## Calculated net spin moment per atom and work function for films with (100) faces that contain indium

We calculated the net spin moment per atom and work function of 6 films with (100) faces that contain indium. The method was PBEsol. The program was VASP 6.6.1. The results are collected in the table below.

| crystal | film | net moment per atom (μB) | work function (eV) |
|---|---|---|---|
| Ti2In4Cd(100) | 10 Å, Cd at the surface | 0.197 | 4.00 |
| In7Tl2Ru3(100) | 10 Å, Tl at the surface | 0.069 | 4.00 |
| Ti2ZnIn4(100) | 10 Å, Zn at the surface | 0.194 | 4.01 |
| V2Ga4In(100) | 9 Å, In at the surface | 0.158 | 4.10 |
| InNi3Pd(100) | 7 Å, In at the surface | 0.332 | 4.47 |
| MgMn2InGe2(100) | 8 Å, In at the surface | 0.824 | 4.52 |

A pattern appears when we sort by net spin moment per atom. As the net spin moment per atom becomes larger, the work function mostly becomes larger. Some crystals may break the pattern. Here is one exception. The net spin moment per atom of Ti2In4Cd(100) is 0.197 μB, and that of V2Ga4In(100) is 0.158 μB. So Ti2In4Cd(100) has the larger net spin moment per atom. But the work function of Ti2In4Cd(100) is smaller: 4.00 eV, compared with 4.10 eV for V2Ga4In(100).